The table lists 7 films with (100) faces together with their work function and density of states near the Fermi level, as calculated with r2SCAN+D3(BJ) in VASP 6.6.1. All geometries come from an earlier relaxation with r2SCAN.

| crystal | crystal structure | film | work function (eV) | DOS within 0.2 eV of the Fermi level (states/eV per atom) |
|---|---|---|---|---|
| MgAlB4(100) | Immm | 9.1 Å | 4.68 | 0.162 |
| AlCuAg(100) | I4mm | 7.8 Å | 4.11 | 0.298 |
| NaAlSi(100) | P4/nmm | 6.2 Å | 3.88 | 0.293 |
| Mg2Cu2SnSb(100) | Pmn2_1 | 8.7 Å | 4.32 | 0.361 |
| GaSb(100) | I-4m2 | 13.6 Å | 4.29 | 0.396 |
| SrAuSi3(100) | I4mm | 6.6 Å | 3.98 | 0.451 |
| Cu3Ge(100) | Pmmn | 10.4 Å | 4.80 | 0.336 |

Put side by side, the density of states near the Fermi level and work function values show no clear pattern.